# Computed elastic constant C13, elastic constant C33 and density of selected crystals that contain selenium

For 8 crystals that contain selenium, the elastic constant C13, elastic constant C33 and density given here were calculated with MACE-MPA-0+D3(BJ), using MACE.

| crystal | structure | C13 (GPa) | C33 (GPa) | density (g/cm³) |
|---|---|---|---|---|
| ZnAl4As4Se | R3m | 51.5 | 148.9 | 4.0 |
| Zn2Cd4SeS5 | P3m1 | 42.1 | 106.8 | 4.8 |
| ZnHgSe2 | R3m | 38.1 | 96.5 | 6.8 |
| CsNaSeO4 | P-3m1 | 6.4 | 89.5 | 4.0 |
| MgAsSe3 | R-3 | 10.9 | 33.4 | 4.6 |
| Zr2Hf3Se7S3 | P3m1 | 5.6 | 37.8 | 6.4 |
| Ga2In2TeSe3 | P3m1 | 11.9 | 41.5 | 5.5 |
| ZnBe3Se3S | R3m | 48.8 | 168.2 | 4.2 |

Taken as a whole, the table shows a tendency for the elastic constant C13 to be higher in crystals whose elastic constant C33 is higher. CsNaSeO4 goes against this trend. Its elastic constant C33 is higher than that of MgAsSe3, 89.5 GPa against 33.4 GPa. Yet its elastic constant C13 is lower, 6.4 GPa against 10.9 GPa.